# Results for films with (10-10) faces: density of states near the Fermi level and net spin moment per atom

The table lists the density of states near the Fermi level and net spin moment per atom of 8 films with (10-10) faces, all calculated with r2SCAN in the unnamed plane-wave code.

| crystal | crystal structure | film | DOS within 0.2 eV of the Fermi level (states/eV per atom) | net moment per atom (μB) |
|---|---|---|---|---|
| Zr2MoN3(10-10) | – | 8 Å, Mo at the surface | 0.34 | 0.183 |
| Ni2Cu7(10-10) | P-31m | 3.7 Å | 0.41 | 0.138 |
| MnInCu4(10-10) | P6_3mc | 4.2 Å | 0.49 | 0.737 |
| TiCoGe(10-10) | P-62m | 5.3 Å | 0.51 | 0.668 |
| CrAg2O2(10-10) | P-3m1 | 5.0 Å | 0.30 | 0.532 |
| NaCr2Ag3O4(10-10) | – | 10 Å, Na at the surface | 0.28 | 0.569 |
| Zr2VN3(10-10) | – | 8 Å, V at the surface | 0.32 | 0.401 |
| Cr2CuAg3O4(10-10) | – | 10 Å, Cu at the surface | 0.24 | 0.558 |

Across the table, the density of states near the Fermi level and the net spin moment per atom vary without a clear connection.